## Density, volume per atom and minimum direct gap for a set of crystals of space group Pmmm

The table lists the density, volume per atom and minimum direct gap of 9 crystals of space group Pmmm, calculated with LDA in SIESTA 5.4.2. The mean atomic mass follows directly from the formula and is not a calculated value.

```
crystal    density (g/cm³)  volume per atom (Å³)  minimum direct gap (eV)  mean atomic mass (u)
Pb8Se7S                8.4                  27.8                      0.2                140.15
SiGe2SnO8              6.0                   9.7                      1.3                 35.00
HfSiGe2O8              6.8                   9.7                      1.5                 39.99
MgAgHBr2               5.1                  19.0                      2.3                 58.60
NaZnHBr2               4.4                  18.7                      2.3                 49.84
NaLi3H4                1.1                   9.0                      3.1                  5.98
Mg3ZnO4                4.6                   9.2                      3.7                 25.29
Si3GeO8                4.9                   8.1                      3.9                 23.74
KMgHBr2                3.4                  21.9                      4.3                 44.84
```

The volume per atom ranges from 8.1 Å³ for Si3GeO8 to 27.8 Å³ for Pb8Se7S. Where the mean atomic mass is higher, the volume per atom tends to be larger as well. An exception: MgAgHBr2 has a higher mean atomic mass than KMgHBr2 (58.60 u against 44.84 u), and still its volume per atom of 19.0 Å³ is smaller than that of KMgHBr2, 21.9 Å³. The 4 crystals that contain oxygen have a mean volume per atom of 9.2 Å³, the others one of 19.3 Å³.